## Debye temperatures across a set of crystals that contain palladium

For 10 crystals that contain palladium I calculated the Debye temperatures with SevenNet-l3i5, using SevenNet. The results are in the table. The mean atomic mass did not need a calculation and simply followed from the chemical formula.

```
crystal	mean atomic mass (u)	elastic Debye temperature (K)
CaZrPd2Sn2 (R3m)	97	214
MnFeNiPd (Pmmm)	69	323
Pd2Pt2GeSn (Pmmm)	132	181
Ni2Pd2Si3Ge (Pm)	61	306
Ni3PdSi4 (Pm)	49	374
NiPd3Ru2Si3 (Pm)	74	331
Cu3Pd (Cu3Au type)	74	331
MnFe2Ni7Pd2 (Pmm2)	66	380
InPd (CsCl type)	111	110
Co2Ni2Cu3Pd (Pmm2)	67	386
```

Co2Ni2Cu3Pd had the highest Debye temperature in the table (386 K), and InPd had the lowest Debye temperature (110 K). There was a general tendency for a higher mean atomic mass to go with a lower Debye temperature.

This did not hold for NiPd3Ru2Si3 compared with Ni2Pd2Si3Ge. With a higher mean atomic mass of 74 u against 61 u, NiPd3Ru2Si3 still had a higher Debye temperature, 331 K against 306 K. Another exception was Co2Ni2Cu3Pd. Its mean atomic mass of 67 u was higher than the 49 u of Ni3PdSi4, but its Debye temperature, 386 K, was higher than the 374 K of Ni3PdSi4. Averaged over the 6 crystals that contain nickel, the Debye temperature was 350 K. For the others the mean was 209 K.